Each row is one of 14 crystals that contain oxygen, and the columns give the band gap and density. The numbers are calculated, using PBE as implemented in the unnamed code.

| crystal | structure | band gap (eV) | density (g/cm³) |
|---|---|---|---|
| Hf3SnO8 | I-42m | 3.6 | 9.4 |
| ScFeO3 | R-3c | 0.0 | 5.1 |
| ZrHfO4 | I4_1/a | 4.3 | 8.1 |
| IrO2 | P4_2/mnm | 0.0 | 11.4 |
| ZnCuPb2O4 | P4/mmm | 0.0 | 7.6 |
| NbV2O6 | P-3m1 | 0.0 | 5.6 |
| Sr2HfSnO6 | P4/mmm | 2.4 | 6.7 |
| La4Ti3O12 | R-3 | 3.0 | 6.2 |
| GaInO3 | R-3c | 1.2 | 6.9 |
| GdErV2O8 | I-4m2 | 0.0 | 5.6 |
| YbZrWO6 | P4mm | 0.0 | 7.2 |
| BaBe3O4 | P-62c | 4.3 | 4.3 |
| Ba2HfTiO6 | P4/mmm | 1.8 | 7.1 |
| BaSrO4 | Pmmn | 2.5 | 5.1 |

- If you look for a relation between the band gap and the density here, you won't find a clear one.
- The density is highest for IrO2 (11.4 g/cm³) and lowest for BaBe3O4 (4.3 g/cm³).
- Averaged over the 3 crystals that contain barium, the density is 5.5 g/cm³. Over the remaining crystals it is 7.3 g/cm³.